The following table gives calculated values for the elastic constant C33 and elastic constant C12 of 15 crystals of two elements. The calculations were carried out in LAMMPS with EAM. The mean atomic mass given in the table is not a result of the calculations. It follows directly from the chemical formula.

| crystal | C33 (GPa) | C12 (GPa) | mean atomic mass (u) |
|---|---|---|---|
| Al3Cu (P-3m1) | 97 | 79 | 36.1 |
| Cu2Ag3 (P4/nmm) | 129 | 80 | 90.1 |
| Ni5Au3 (I4/mmm) | 152 | 91 | 110.5 |
| CoCu2 (I4/mmm) | 162 | 51 | 62.0 |
| Ag4Au (R-3m) | 168 | 91 | 125.7 |
| FeNi (P4/mmm) | 171 | 34 | 57.3 |
| Al3Co (R-3m) | 177 | 55 | 35.0 |
| AuPd (P4/mmm) | 200 | 131 | 151.7 |
| TaPd3 (I4/mmm) | 217 | 250 | 125.1 |
| TaCu (WC type) | 244 | 252 | 122.2 |
| FeNi2 (P-6m2) | 247 | 145 | 57.7 |
| Co2Au3 (R-3m) | 254 | 149 | 141.8 |
| Co11Pd3 (P3m1) | 290 | 158 | 69.1 |
| Pd2Pt3 (I4/mmm) | 310 | 193 | 159.6 |
| FePt5 (P-3m1) | 326 | 224 | 171.9 |

Of the crystals in the table, TaCu has the highest elastic constant C12, 252 GPa, and FeNi has the lowest, 34 GPa. In most cases, a crystal whose elastic constant C33 is higher also has an elastic constant C12 that is higher. Not every crystal fits this picture. For FeNi the elastic constant C33 is 171 GPa, which is higher than the 129 GPa of Cu2Ag3, but for Cu2Ag3 the elastic constant C12 is 80 GPa, and that of FeNi, 34 GPa, is lower. Averaged over the 4 crystals that contain palladium, the elastic constant C12 comes to 183 GPa, compared with 114 GPa for the others. Although TaCu and FeNi2 have almost equal elastic constant C33, 244 GPa and 247 GPa, their values of elastic constant C12 are clearly different, 252 GPa and 145 GPa.